# Computed density, band gap and mean nearest-neighbour distance of crystals of three elements

r2SCAN calculations in VASP supplied the density, band gap and mean nearest-neighbour distance of the 9 crystals of three elements in the following table. The column of mean atomic mass derives from the formula alone, not from the calculations.

\begin{tabular}{lrrrr}
\hline
crystal & mean atomic mass (u) & density (g/cm³) & band gap (eV) & mean nearest-neighbour distance (Å) \\
\hline
Y2MgTe4 (P-6m2) & 101.79 & 4.184 & 1.33 & 2.87 \\
Hg4TeS3 (P-43m) & 128.27 & 7.506 & 0.00 & 2.62 \\
Mg4Se3S (P3m1) & 45.77 & 3.011 & 3.46 & 2.52 \\
GaAl3As4 (P-43m) & 56.29 & 4.093 & 1.51 & 2.46 \\
Nb5MoN6 (P-6m2) & 53.71 & 8.306 & 0.00 & 2.21 \\
ScBiO3 (R-3c) & 60.39 & 7.602 & 2.32 & 2.14 \\
MgZn3O4 (P-43m) & 35.56 & 4.986 & 1.83 & 1.97 \\
ZrSi3O8 (P-4m2) & 25.29 & 2.116 & 5.20 & 1.64 \\
KHF2 (R-3m) & 19.53 & 1.918 & 7.38 & 1.52 \\
\hline
\end{tabular}

The mean atomic mass and the mean nearest-neighbour distance broadly go together: crystals whose mean atomic mass is higher mostly have a larger mean nearest-neighbour distance. A departure from this is found for ScBiO3 and Mg4Se3S. Although the mean atomic mass of ScBiO3 is higher (60.39 u versus 45.77 u), its mean nearest-neighbour distance is smaller (2.14 Å versus 2.52 Å). The mean nearest-neighbour distance ranges from 1.52 Å for KHF2 to 2.87 Å for Y2MgTe4.